Listed here are 14 crystals that contain germanium together with their formation energy, effective electron mass, volume per atom and effective hole mass. All values were obtained from rev-vdW-DF2 calculations carried out in VASP 6.6.1.

| crystal | structure | formation energy (eV/atom) | electron mass (mₑ) | volume per atom (Å³) | hole mass (mₑ) |
|---|---|---|---|---|---|
| SiGeP2 | R3m | −0.04 | 0.4 | 23.344 | 0.506 |
| GeSnTeS | R3m | −0.31 | 0.3 | 26.321 | 0.146 |
| Ge7SnSe5S3 | Pm | −0.33 | 0.2 | 22.943 | 0.383 |
| Ge2Sn6Te2Se5S | Pm | −0.36 | 0.2 | 27.348 | 0.321 |
| ScGeBiTe4 | R3m | −0.53 | 0.5 | 30.556 | 0.245 |
| Ge2NF | Pmn2_1 | −0.71 | 0.2 | 14.685 | 0.729 |
| Sc2GeSb2Se7 | P-3m1 | −0.84 | 0.3 | 25.302 | 0.652 |
| Sc3GeSbSe7 | P3m1 | −1.15 | 0.9 | 24.456 | 0.435 |
| ZnGe2O3 | P4mm | −1.16 | 0.5 | 14.947 | 0.965 |
| GeO | Cmce | −1.16 | 0.4 | 15.056 | 1.167 |
| GeSn7O8 | Cm | −1.31 | 0.3 | 17.576 | 1.036 |
| MgGe3O4 | Amm2 | −1.55 | 0.4 | 14.651 | 1.474 |
| MgGeO2 | Amm2 | −1.85 | 0.4 | 11.816 | 0.540 |
| MgGeO2 | Cmc2_1 | −1.91 | 0.4 | 12.041 | 0.968 |

Crystals with a larger volume per atom generally have a higher formation energy as well. The tendency does not hold for ScGeBiTe4 and SiGeP2: ScGeBiTe4 has the larger volume per atom of the two, 30.556 Å³ against 23.344 Å³, but its formation energy, −0.53 eV/atom, is lower than that of SiGeP2, −0.04 eV/atom. In terms of volume per atom, Ge2NF (14.685 Å³) and MgGe3O4 (14.651 Å³) are almost indistinguishable. Their formation energy, however, is −0.71 eV/atom and −1.55 eV/atom respectively.